This entry collects the lattice parameter a and density of 16 crystals with the cubic Laves structure. All values come from r2SCAN calculations run in GPAW 26.7.0.

\begin{tabular}{lrr}
\hline
crystal & a (Å) & density (g/cm³) \\
\hline
Au2Bi & 8.055 & 15.323 \\
Au2Pb & 8.069 & 15.198 \\
YPt2 & 7.656 & 14.183 \\
BaPt2 & 8.029 & 13.537 \\
NaAu2 & 7.896 & 11.249 \\
HfZn2 & 7.290 & 10.602 \\
BaRh2 & 7.917 & 9.185 \\
ZrMo2 & 7.598 & 8.576 \\
TiCo2 & 6.591 & 7.690 \\
NaBi2 & 9.378 & 7.103 \\
LuAl2 & 7.702 & 6.657 \\
ZrV2 & 7.360 & 6.433 \\
NaAg2 & 7.925 & 6.371 \\
NaCu2 & 7.166 & 5.418 \\
ZrAl2 & 7.500 & 4.572 \\
KZn2 & 8.256 & 4.010 \\
\hline
\end{tabular}

Of the crystals in the table, NaBi2 has the largest lattice parameter a, at 9.378 Å, and TiCo2 has the smallest, at 6.591 Å. The lattice parameter a and the density show no clear relation in this table.